In the table, 11 crystals that contain zinc are listed together with their formation energy and band gap, obtained from PBEsol calculations performed in Quantum ESPRESSO 7.5.

| crystal | structure | formation energy (eV/atom) | band gap (eV) |
|---|---|---|---|
| CaZnCd2F8 | Immm | −2.60 | 3.37 |
| Mg4Zn3O7 | R3m | −2.18 | 2.34 |
| V2Zn2O7 | C2/m | −2.06 | 1.94 |
| Mg3ZnCd2O6 | P1 | −1.89 | 1.27 |
| MnZn5O6 | P3m1 | −1.43 | 0.00 |
| TiZnPd2 | Heusler | −0.60 | 0.00 |
| ZnCu | R-3m | −0.07 | 0.00 |
| ZnCd3O4 | Pmm2 | −1.08 | 0.00 |
| Zn2CdPb | F-43m | 0.26 | 0.00 |
| Ba2ZnReO6 | Fm-3m | −2.25 | 0.00 |
| ZnCoO2 | Cm | −1.00 | 0.00 |

Of the crystals listed, Zn2CdPb has the highest formation energy, 0.26 eV/atom, and CaZnCd2F8 has the lowest formation energy, −2.60 eV/atom. An inverse relation between formation energy and band gap is observed: a higher formation energy mostly goes with a smaller band gap.

This does not hold for Mg3ZnCd2O6 compared with Ba2ZnReO6. With a higher formation energy, −1.89 eV/atom versus −2.25 eV/atom, Mg3ZnCd2O6 nonetheless has a larger band gap, 1.27 eV versus 0.00 eV. A mean formation energy of −1.70 eV/atom is obtained for the 7 crystals that contain oxygen, compared with −0.75 eV/atom for the others.